The table below lists the minimum direct gap and maximum zone-centre phonon frequency without LO shift of 11 crystals that contain selenium, all calculated at the PBE+D3(BJ) level with CP2K.

```
crystal       structure  minimum direct gap (eV)  max. phonon at Γ, no LO shift (cm⁻¹)
GaInSe2           P-6m2                    0.381                                   286
Cd3HgSe2S2         Pmm2                    0.306                                   269
Cd2PbSe3          I-4m2                    0.946                                   178
ZnSe             P6_422                    0.682                                   235
ZnSe           wurtzite                    1.279                                   222
K8SeS3            Pm-3m                    2.362                                   182
Cd6SeS5           P-4m2                    0.929                                   290
Cd4Te3Se          P-43m                    0.585                                   168
AlAgSe2           I-42d                    1.238                                   362
CdSe        zinc blende                    0.547                                   169
AlBiSe3             R3c                    1.129                                   292
```

The minimum direct gap ranges from 0.306 eV for Cd3HgSe2S2 to 2.362 eV for K8SeS3. Knowing the minimum direct gap of a crystal in this set would tell one little about its maximum zone-centre phonon frequency without LO shift. Consider Cd2PbSe3 and Cd6SeS5. Their minimum direct gaps are nearly equal, 0.946 eV against 0.929 eV, whereas their maximum zone-centre phonon frequencies without LO shift, 178 cm⁻¹ against 290 cm⁻¹, are not.